### Table of defect formation energy, outward shift of the neighbours and maximum shift of a host atom for point defects in crystals that contain strontium

This table gives the defect formation energy, outward shift of the neighbours and maximum shift of a host atom of 14 point defects in crystals that contain strontium. The values come from PBEsol calculations run in VASP 6.6.1.

```
crystal     crystal structure                                                                  defect  defect formation energy (eV)  mean outward shift of neighbours (Å)  max. shift of a host atom (Å)
Sr4CaCl10                Immm                       Ca-on-Sr antisite (site 2 of 2), cell of 30 atoms                         0.448                                  -0.1                          0.069
Sr2AsF                 P4/mmm     As vacancy, −3% biaxial strain in the (001) plane, cell of 31 atoms                         3.753                                   0.1                          0.072
Sr2TaAlO6               Fm-3m                                     Al-on-Ta antisite, cell of 40 atoms                         4.818                                   0.0                          0.077
SrTiO3       cubic perovskite                                     Ti-on-Sr antisite, cell of 35 atoms                         4.991                                  -0.1                          0.098
SrYPb6                  Fm-3m                                            Sr vacancy, cell of 31 atoms                         1.911                                  -0.1                          0.126
SrTiNi2Sb2                R3m                       Ni-on-Sb antisite (4-fold site), cell of 24 atoms                         3.010                                  -0.2                          0.173
SrLaGaO4                 Imm2   Sr vacancy, −1.5% biaxial strain in the (100) plane, cell of 34 atoms                         8.507                                   0.1                          0.195
SrHfSb2Te2               Pmm2  Hf vacancy, −0.75% biaxial strain in the (100) plane, cell of 23 atoms                         2.808                                   0.0                          0.263
Sr3GaP3                  Cmce                              Sr vacancy (8-fold site), cell of 27 atoms                         4.427                                   0.0                          0.289
Sr2TiSnO6                I4/m                                            Sr vacancy, cell of 29 atoms                         9.081                                   0.1                          0.324
Sr2CaTa3O9             P4/mmm                                     Ca-on-Sr antisite, cell of 30 atoms                         0.512                                   0.0                          0.365
Sr4Bi3                  I-43d                                            Sr vacancy, cell of 27 atoms                         3.176                                  -0.1                          0.476
Sr2TaGaO6                I4/m                               O vacancy (6-fold site), cell of 29 atoms                         5.776                                  -0.2                          0.489
SrSi2                    Pnma                              Si vacancy (site 2 of 3), cell of 23 atoms                         1.195                                   0.2                          0.894
```

The largest maximum shift of a host atom in the table belongs to the Si vacancy in SrSi2, at 0.894 Å. The smallest belongs to the Ca-on-Sr antisite in Sr4CaCl10, at 0.069 Å. No clear link between the maximum shift of a host atom and the outward shift of the neighbours appears in these data.